**Debye temperature, formation energy and shear modulus across a set of crystals that contain molybdenum**

Below, Debye temperature, formation energy and shear modulus for 12 crystals that contain molybdenum. All of it was calculated in UPET 0.3.1 at the PET-OMat-S level.

```
crystal,structure,elastic Debye temperature (K),formation energy (eV/atom),shear modulus (GPa)
TlMo3N,Pm-3m,408.9,0.11,103.69
TaNb4W8Mo,Amm2,317.5,-0.05,88.57
NbWMo2,Imm2,378.3,-0.07,98.47
PtMo3,Pm-3n,325.9,-0.13,75.74
Ti2CuMo,P4/mmm,312.6,-0.14,36.98
AlMo3,Pm-3n,450.5,-0.21,96.69
CrMoCN,P-6m2,821.5,-0.27,213.05
Ti3Ni2Mo,P4/mmm,353.2,-0.31,45.04
W3Mo2Si10,C2/m,603.2,-0.39,159.99
V2Mo2Si7Ge,Cm,673.8,-0.40,137.72
Mo3Si5Ge,Cm,658.0,-0.41,154.77
CrMoN2,P6_3/mmc,770.6,-0.50,189.63
```

On the whole, the crystals with a higher Debye temperature are the ones with a lower formation energy. Compare TlMo3N and Ti2CuMo. The Debye temperature of TlMo3N is higher (408.9 K against 312.6 K), but its formation energy is higher (0.11 eV/atom against -0.14 eV/atom). The same thing happens with CrMoCN and Mo3Si5Ge. CrMoCN has the higher Debye temperature of the two, 821.5 K compared with 658.0 K, and still its formation energy of -0.27 eV/atom is higher than that of Mo3Si5Ge, which is -0.41 eV/atom. For the 3 crystals that contain silicon, the mean formation energy comes to -0.40 eV/atom. The others average -0.17 eV/atom.